**Results for point defects in crystals that contain molybdenum: distance to the site's neighbours and change in volume per atom**

The table lists 16 point defects in crystals that contain molybdenum with their distance to the site's neighbours and change in volume per atom, all calculated with EAM in LAMMPS.

```
crystal  crystal structure                                          defect  mean distance to neighbours (Å)  change in volume (%)
W2Mo                I4/mmm                      Ta-doped, cell of 27 atoms                             2.75                 0.353
Ta3WMo2               Amm2                                          25% Ag                             3.00                 1.528
TaWMo                 I4mm                      Zr-doped, cell of 27 atoms                             2.98                 0.587
W2Mo5                 C2/m                      Ta-doped, cell of 28 atoms                             2.74                 0.415
TaW5Mo2                 Pm                      Fe-doped, cell of 32 atoms                             2.70                −0.667
WMo3                  Cmmm                                         3.7% Ta                             2.74                 0.323
Mo                     bcc                                        3.12% Ta                             2.73                 0.349
TiMo2                 Fmmm                                        12.5% Zr                             2.82                 0.737
TaWMo2                P2/m                                          25% Ti                             2.77                 0.444
WMo                   Pmmm                                        12.5% Zr                             2.78                 1.514
W7Mo                  Pm-3                                          25% Pb                             2.95                 2.060
TaMo5                 Cmmm                                           5% Pb                             2.90                 3.757
W4Mo                  R-3m                      Ti-doped, cell of 35 atoms                             2.75                 0.283
NiMo                P4/mmm  25% W, +1.6% biaxial strain in the (001) plane                             2.66                −0.951
TiTaMo6             P4/mmm                      Zr-doped, cell of 32 atoms                             2.79                 0.620
TaMo                  Cmmm                                        6.25% Fe                             2.73                −0.820
```

The largest distance to the site's neighbours in the set belongs to Ta3WMo2 with 25% Ag at 3.00 Å, the smallest to NiMo with 25% W at 2.66 Å. The change in volume per atom and the distance to the site's neighbours tend to go together. A larger change in volume per atom usually comes with a larger distance to the site's neighbours. Compare WMo with 12.5% Zr and Zr-doped TaWMo: the change in volume per atom is 1.514 % for WMo with 12.5% Zr and 0.587 % for Zr-doped TaWMo, while the distance to the site's neighbours is 2.78 Å and 2.98 Å. So here the larger change in volume per atom goes with the smaller distance to the site's neighbours.